**Crystals of space group C2/m: band gap and mean nearest-neighbour distance**

Computed with HSE06 (unnamed code): band gap and mean nearest-neighbour distance for 10 crystals of space group C2/m.

```
crystal     band gap (eV)  mean nearest-neighbour distance (Å)
TiMoSi4               0.0                                 2.60
LaGa2Ag3O6            2.3                                 2.07
CaAu2Sn2              0.0                                 2.84
MgTa2O6               6.2                                 1.88
GeSn2Se4              0.0                                 2.76
GdGaO3                4.7                                 2.02
TaIr5                 0.0                                 2.71
MgNb2O6               5.6                                 1.86
MgV2O6                4.3                                 1.72
Y2Sc2InN5             1.8                                 2.27
```

The largest mean nearest-neighbour distance belongs to CaAu2Sn2 (2.84 Å) and the smallest to MgV2O6 (1.72 Å). Where the band gap is larger, the mean nearest-neighbour distance is mostly smaller. MgTa2O6 breaks the pattern relative to MgV2O6, with a larger band gap (6.2 eV vs 4.3 eV) but a larger mean nearest-neighbour distance (1.88 Å vs 1.72 Å). MgV2O6 1.72 Å, MgNb2O6 1.86 Å, MgTa2O6 1.88 Å: the mean nearest-neighbour distance increases at each step down the group.